Computed band gap and lattice parameter c for a set of crystals of space group Ima2 that contain oxygen

For 7 crystals of space group Ima2 that contain oxygen, the table gives the band gap and lattice parameter c as calculated with r2SCAN. The calculations were run in the unnamed code.

\begin{tabular}{lrr}
\hline
crystal & band gap (eV) & c (Å) \\
\hline
Ca2Ga2O5 & 3.00 & 5.3521 \\
Lu2SO2 & 2.72 & 5.8485 \\
Ca2In2O5 & 1.52 & 5.7593 \\
Sr2In2O5 & 1.47 & 5.8365 \\
SiO2 & 6.45 & 5.1024 \\
Ba2In2O5 & 1.40 & 5.9831 \\
Ca2Sc2O5 & 4.24 & 5.6697 \\
\hline
\end{tabular}

In this table, a larger band gap mostly goes along with a smaller lattice parameter c. This does not hold for Lu2SO2 and Ca2In2O5. Although Lu2SO2 has the larger band gap of the two (2.72 eV against 1.52 eV), its lattice parameter c is larger, at 5.8485 Å against 5.7593 Å. In the series Ca2In2O5 5.7593 Å, Sr2In2O5 5.8365 Å, Ba2In2O5 5.9831 Å, only one element changes, moving down a group of the periodic table, and the lattice parameter c rises at each step. Looking at the lattice parameter c column, Ba2In2O5 comes out on top with 5.9831 Å and SiO2 at the bottom with 5.1024 Å.